Overview of volume per atom, density and band gap in crystals that contain bismuth

The table lists the volume per atom, density and band gap of 14 crystals that contain bismuth, calculated with rev-vdW-DF2 in VASP 6.6.1.

| crystal | structure | volume per atom (Å³) | density (g/cm³) | band gap (eV) |
|---|---|---|---|---|
| Bi2BrClO2 | P4mm | 19.96 | 7.8 | 2.329 |
| Bi2TeS2 | R-3m | 28.89 | 7.0 | 1.019 |
| BiTe | P-3m1 | 34.88 | 8.0 | 0.000 |
| BiSBr | Pnma | 27.35 | 6.5 | 1.861 |
| CuBiS2 | P3m1 | 23.35 | 6.0 | 0.000 |
| Mn2BiP2 | P6_3/mmc | 16.93 | 7.5 | 0.000 |
| CoAuBi4 | C2/m | 25.00 | 12.1 | 0.000 |
| CrBiS2Br2 | Pmm2 | 26.71 | 5.0 | 0.000 |
| Bi6Te3Se4S2 | P-1 | 30.27 | 7.4 | 0.691 |
| WBiBr | P-6m2 | 23.40 | 11.2 | 0.000 |
| Bi2Te | P4/nmm | 31.55 | 9.6 | 0.000 |
| WSiBi2O8 | Pm | 15.22 | 6.9 | 1.665 |
| K4BiSbO5 | Amm2 | 21.67 | 4.0 | 0.000 |
| ScGe3BiTe6 | R3m | 29.60 | 6.3 | 0.000 |

Across the table, knowing the volume per atom of a crystal says little about its band gap.